Listed here are 8 crystals that contain lanthanum together with their densities. The values come from MACE-MPA-0 calculations run in MACE. Unlike the other columns, the mean atomic mass is taken from the formula, not calculated.

```
crystal,structure,density (g/cm³),mean atomic mass (u)
LaAl6,Pm-3m,2.274,42.97
La4BiSbO4,P4/nmm,6.797,95.04
LaScAl2O6,I-42m,5.305,33.38
LaAl2BiO6,Imm2,7.340,49.78
LaLuO3,P6_3/mmc,7.417,72.38
La3Ti2AlO9,P4/mmm,6.321,45.56
LaYRu6B4,P6/mmm,8.877,73.12
La2O3,Ia-3,5.845,65.16
```

The highest density in the table belongs to LaYRu6B4, at 8.877 g/cm³, and the lowest to LaAl6, at 2.274 g/cm³. In most cases, a crystal whose density is higher also has a higher mean atomic mass. Compare LaLuO3 with La4BiSbO4: the density is 7.417 g/cm³ for LaLuO3 and 6.797 g/cm³ for La4BiSbO4, so LaLuO3 has the higher density. Its mean atomic mass, however, is lower, 72.38 u against 95.04 u. Even with heavier atoms, La4BiSbO4 ends up less dense than LaLuO3. Each atom of La4BiSbO4 occupies 23.2 Å³, while each atom of LaLuO3 occupies 16.2 Å³, and density is mean atomic mass over volume per atom.